# Mean nearest-neighbour distance, band gap and surface energy for a set of films that contain barium

For this exercise we computed the mean nearest-neighbour distance, band gap and surface energy of 6 films that contain barium with r2SCAN+D3(BJ)-ATM, using the unnamed code, and collected the results in the following table.

| crystal | crystal structure | film | mean nearest-neighbour distance (Å) | band gap (eV) | surface energy (J/m²) |
|---|---|---|---|---|---|
| Ba6NO3F2(010) | C2/m | 11.7 Å | 2.60 | 0.0 | 0.52 |
| BaCd2As2(10-11) | P-3m1 | 13.9 Å | 2.80 | 0.7 | 0.85 |
| BaNaP(10-10) | P-62m | 6.8 Å | 2.99 | 0.8 | 0.75 |
| Ba2ZrO4(100) | I4/mmm | 6.3 Å | 2.23 | 2.8 | 1.16 |
| BaZrO3(100) | I4/mcm | 11.9 Å | 2.16 | 4.0 | 1.47 |
| BaZnF4(010) | Cmc2_1 | 7.3 Å | 2.09 | 5.4 | 0.41 |

- The mean nearest-neighbour distance ranges from 2.09 Å for BaZnF4(010) up to 2.99 Å for BaNaP(10-10).
- There is a general tendency in the table for the mean nearest-neighbour distance to decrease as the band gap increases.
- You can see an exception in BaNaP(10-10) and Ba6NO3F2(010): BaNaP(10-10) has the larger band gap of the two, 0.8 eV compared with 0.0 eV, and still its mean nearest-neighbour distance (2.99 Å) is larger than that of Ba6NO3F2(010) (2.60 Å).